Here are 12 hydrogen interstitials in crystals that contain nitrogen, each with its maximum shift of a host atom and defect formation energy as calculated using PET-OMat-S in UPET 0.3.1.

```
crystal     crystal structure                            defect  max. shift of a host atom (Å)  defect formation energy (eV)
TaMoN2                  P-3m1  H interstitial, cell of 33 atoms                           0.16                           1.8
TiNbCN                    R3m  H interstitial, cell of 29 atoms                           0.17                           1.5
ZrNbW2N4                 Pmm2  H interstitial, cell of 33 atoms                           0.09                           1.4
AlGaInN3                 P3m1  H interstitial, cell of 25 atoms                           0.15                           1.3
Hf3C2N                   Immm  H interstitial, cell of 31 atoms                           0.09                           1.3
Zr2Hf3N5                 R-3m  H interstitial, cell of 31 atoms                           0.13                           1.2
Mg3PN                    Pnma  H interstitial, cell of 41 atoms                           0.62                           1.2
InAlN2                 Pmn2_1  H interstitial, cell of 33 atoms                           0.22                           1.0
ScN                 rock salt  H interstitial, cell of 33 atoms                           0.12                           0.9
Si3Ge3N8                   P3  H interstitial, cell of 29 atoms                           0.18                           0.8
ZrN                 NiAs type  H interstitial, cell of 37 atoms                           0.04                           0.5
Si3GeSn2N8                 Pm  H interstitial, cell of 29 atoms                           0.13                           0.2
```

In this table, the maximum shift of a host atom does not rise or fall in any consistent way with the defect formation energy. Of all the crystals here, the H interstitial in TaMoN2 has the highest defect formation energy, at 1.8 eV, and the H interstitial in Si3GeSn2N8 the lowest defect formation energy, at 0.2 eV. The defects here are neutral, and their energies refer to atoms exchanged with the pure elements.